The following table summarises calculated change in volume per atom and distance to the site's neighbours for 7 hydrogen-doped crystals, obtained with SevenNet-l3i5 in SevenNet 0.13.0.

```
crystal    crystal structure                     defect  change in volume (%)  mean distance to neighbours (Å)
TiO2                P4_2/mnm  H-doped, cell of 24 atoms                   1.0                            2.110
CrF3                    R-3c  H-doped, cell of 32 atoms                  -0.2                            1.910
GeO2                  P3_121  H-doped, cell of 27 atoms                   2.2                            1.749
LiMg6MnO8             P4/mmm  H-doped, cell of 32 atoms                   1.0                            2.227
SiO2                  P3_121  H-doped, cell of 27 atoms                   0.5                            1.642
Ta2O5                   Cmmm  H-doped, cell of 28 atoms                   0.1                            2.015
SrTiO3                P4/mbm  H-doped, cell of 30 atoms                   0.3                            2.062
```

At 2.2 %, the change in volume per atom of H-doped GeO2 is largest among these crystals, and at -0.2 %, that of H-doped CrF3 is smallest. No clear relation between the distance to the site's neighbours and the change in volume per atom is apparent in this table.